The table lists the refractive index at 589 nm with excitons, energy of the first bright exciton and exciton binding energy of 7 crystals of two elements, calculated with G0W0+BSE in VASP. The crystal structures were relaxed beforehand with r2SCAN+D3(BJ).

| crystal | structure | refractive index at 589 nm, with excitons | first bright exciton (eV) | binding energy of the lowest direct exciton (eV) |
|---|---|---|---|---|
| CS2 | rutile | 1.9 | 3.6 | 2.28 |
| GeF4 | C2/c | 1.4 | 7.8 | 3.51 |
| SO2 | Aea2 | 1.6 | 4.0 | 3.64 |
| SeO2 | Aea2 | 2.0 | 3.3 | 1.63 |
| SnF4 | C2/c | 1.6 | 5.4 | 1.39 |
| Se2C | rutile | 2.0 | 3.1 | 1.60 |
| SiF4 | C2/c | 1.3 | 11.0 | 3.12 |

In most of the table, where the energy of the first bright exciton is higher, the refractive index at 589 nm with excitons is lower. Averaged over the 3 crystals that contain fluorine, the energy of the first bright exciton is 8.1 eV, compared with 3.5 eV for the rest. In the series SiF4 11.0 eV, GeF4 7.8 eV, SnF4 5.4 eV, one element is replaced at each step by the next element down its group, and the energy of the first bright exciton decreases every time.